For 13 lithium-doped crystals, we calculate the density of states near the Fermi level and substitution energy with r2SCAN, running the calculations in VASP, and collect the results in the table below.

| crystal | crystal structure | defect | DOS within 0.4 eV of the Fermi level (states/eV per atom) | substitution energy (eV) |
|---|---|---|---|---|
| PtTe | NiAs type | Li-doped, cell of 32 atoms | 0.51 | -1.470 |
| CoPtO2 | R-3m | Li-doped, cell of 28 atoms | 0.46 | -0.698 |
| NaCu2 | cubic Laves | Li-doped, cell of 24 atoms | 0.27 | 0.064 |
| LaMgNi4 | F-43m | Li-doped, cell of 24 atoms | 0.76 | 0.065 |
| MgCuSn | half-Heusler | Li-doped, cell of 24 atoms | 0.34 | 0.166 |
| MgHfB4 | Pmmm | Li-doped, cell of 24 atoms | 0.21 | 0.224 |
| Pd2Si | P-62m | Li-doped, cell of 27 atoms | 0.18 | 0.385 |
| In2Au | antifluorite | Li-doped, cell of 24 atoms | 0.31 | 0.648 |
| Mg2Sc6O | Fm-3m | Li-doped, cell of 36 atoms | 1.04 | 0.843 |
| Ba3Al3Ga2 | P6_3/mmc | Li-doped, cell of 32 atoms | 0.44 | 1.410 |
| W | bcc | Li-doped, cell of 32 atoms | 0.40 | 1.573 |
| NbN | WC type | Li-doped, cell of 36 atoms | 0.22 | 2.206 |
| Ti3Au | Pm-3n | Li-doped, cell of 32 atoms | 1.06 | 3.106 |

- The substitution energy ranges from -1.470 eV for Li-doped PtTe up to 3.106 eV for Li-doped Ti3Au.
- Knowing the density of states near the Fermi level of a crystal here tells us little about its substitution energy.
- With a density of states near the Fermi level of 1.04 states/eV per atom against 1.06 states/eV per atom, Li-doped Mg2Sc6O and Li-doped Ti3Au look alike, yet their substitution energies differ clearly: 0.843 eV for Li-doped Mg2Sc6O, 3.106 eV for Li-doped Ti3Au.

The defect energies apply to neutral defects and count atoms as exchanged with the pure elements.